# Crystals that contain germanium: calculated formation energy, density and mean nearest-neighbour distance

Listed below are 11 crystals that contain germanium together with their formation energy, density and mean nearest-neighbour distance. These values were obtained from calculations with MACE-MPA-0 performed in MACE. Unlike the other columns, the mean atomic mass was derived from the formula of each crystal rather than calculated.

```
crystal             structure  mean atomic mass (u)  formation energy (eV/atom)  density (g/cm³)  mean nearest-neighbour distance (Å)
HfTiSiGeO8                 Pm                    38                      -2.788            6.159                                1.894
YInSiGeO7                  P1                    38                      -2.580            4.688                                1.788
YNbGe2O8                  I-4                    38                      -2.450            5.709                                1.859
CaGeO3       cubic perovskite                    32                      -2.329            4.914                                2.050
GeSnO4                  I-4m2                    43                      -1.706            5.600                                1.948
Zn2GeO4                 I-42d                    38                      -1.703            5.016                                1.842
TiVGe                  I4/mmm                    57                      -0.572            6.271                                2.589
LaGe                     Cmcm                   106                      -0.536            6.011                                3.119
TiCo6Si3Ge3              P3m1                    54                      -0.403            7.184                                2.392
W2Mo2Si5Ge3                Pm                    76                      -0.268            8.937                                2.611
Si5GeC6                  P3m1                    24                      -0.157            3.644                                1.905
```

A tendency was apparent for the mean nearest-neighbour distance to be larger in crystals whose mean atomic mass was higher. An exception to this tendency was YInSiGeO7: its mean atomic mass was higher than that of Si5GeC6 (38 u against 24 u), yet its mean nearest-neighbour distance was smaller (1.788 Å against 1.905 Å). Another exception involved HfTiSiGeO8 and CaGeO3. Although HfTiSiGeO8 had the higher mean atomic mass, at 38 u against 32 u for CaGeO3, its mean nearest-neighbour distance of 1.894 Å was smaller than the 2.050 Å found for CaGeO3.